We calculate the volume per atom, net spin moment per atom outside the frozen 4f shells and formation energy of 8 crystals that contain erbium with PBE+U, running VASP 6.6.1, and collect the results in this table. The calculations do not produce the mean atomic mass. We compute it from the formula.

```
crystal     structure  mean atomic mass (u)  volume per atom (Å³)  net moment per atom, without frozen 4f (μB)  formation energy (eV/atom)
Er3YV4O16        C222                 43.77                 13.54                                        0.000                       -3.21
GdErSn       P6_3/mmc                147.74                 27.66                                        2.803                       -0.57
GdEr2OsGe3       Cmcm                128.56                 20.87                                        1.074                       -0.69
SrEr2Fe2O7     I4/mmm                 53.82                 12.36                                        0.000                       -2.89
TbErFe2O6          P1                 53.39                 12.76                                        0.000                       -2.89
Er2Mn2O7        Fd-3m                 50.58                 11.25                                        0.545                       -2.92
GdEr4Al15        R-3m                 61.55                 19.17                                        0.354                       -0.42
Gd2ErFeSi3       Cmcm                 88.84                 19.99                                        1.904                       -0.65
```

Er2Mn2O7 shows the smallest volume per atom (11.25 Å³), while GdErSn shows the largest (27.66 Å³). Crystals with a larger volume per atom mostly have a higher mean atomic mass as well. Er3YV4O16 breaks the pattern relative to SrEr2Fe2O7. Its volume per atom is larger (13.54 Å³ against 12.36 Å³), while its mean atomic mass is lower (43.77 u against 53.82 u). Averaged over the 4 crystals that contain oxygen, the volume per atom comes to 12.48 Å³. The other crystals give a mean of 21.92 Å³.